Below you'll find ionisation energy and band gap of 11 films with (110) faces, as calculated with PBEsol+D3(BJ) in GPAW 26.7.0. All calculations start from structures already relaxed with r2SCAN.

| crystal | crystal structure | film | ionisation energy (eV) | band gap (eV) |
|---|---|---|---|---|
| InSb(110) | zinc blende | 13.8 Å | 4.56 | 0.467 |
| GaSb(110) | zinc blende | 10.8 Å | 4.43 | 0.472 |
| SrCaPCl(110) | P4/mmm | 15.2 Å | 3.35 | 0.621 |
| CdGeAs2(110) | I-42d | 4.2 Å | 5.24 | 0.928 |
| GaAs(110) | zinc blende | 8.0 Å | 4.93 | 1.032 |
| CuBr(110) | zinc blende | 6.1 Å | 5.21 | 1.066 |
| HgS(110) | zinc blende | 4.2 Å | 5.59 | 1.218 |
| Ga2SeS(110) | Pmn2_1 | 10.4 Å | 5.58 | 1.420 |
| MgTe(110) | rock salt | 4.2 Å | 4.99 | 1.544 |
| Li2SiO3(110) | Cmc2_1 | 9.3 Å | 5.65 | 4.315 |
| Rb2SiF6(110) | Fm-3m | 11.9 Å | 8.01 | 6.663 |

Of all entries, Rb2SiF6(110) shows the largest band gap, 6.663 eV, and InSb(110) the smallest, 0.467 eV. There is a tendency for ionisation energy and band gap to rise together: where the ionisation energy is higher, the band gap is usually larger too. Against the tendency, InSb(110) and SrCaPCl(110) stand the other way round in band gap: InSb(110) has the higher ionisation energy (4.56 eV vs. 3.35 eV), but a band gap of 0.467 eV, which is smaller than 0.621 eV. Similar ionisation energy doesn't guarantee similar band gap. For HgS(110) and Li2SiO3(110), the ionisation energy is 5.59 eV and 5.65 eV, while the band gap is 1.218 eV and 4.315 eV.